Below are band gaps of 12 crystals that contain selenium. None of the values is measured. They were computed in FLEUR MaX-R8.1 with LDA (VWN). All crystal structures come from an earlier relaxation with r2SCAN+D3(BJ). Mean atomic mass is derived from the formula. It is not an output of the calculations.

```
crystal            band gap (eV)  mean atomic mass (u)
HgSe (P3_221)               0.79                   140
ReMoTe2Se2 (P3m1)           0.00                   116
W2Mo2TeSe3S4 (Pm)           0.74                    88
In2SeS (R3m)                0.38                    85
Mo2TeSeS2 (P3m1)            0.51                    77
SnSeS (P2/m)                0.65                    77
HfTiSe2S2 (P2/m)            0.00                    75
Mo4TeSe3S4 (Pm)             0.58                    73
ZrSeS (P3m1)                0.58                    67
ZrSnSeS3 (P3m1)             0.39                    64
SiSe2 (CdI2 type)           0.32                    62
AlSe (C2/m)                 1.11                    53
```

No clear trend links the mean atomic mass to the band gap here.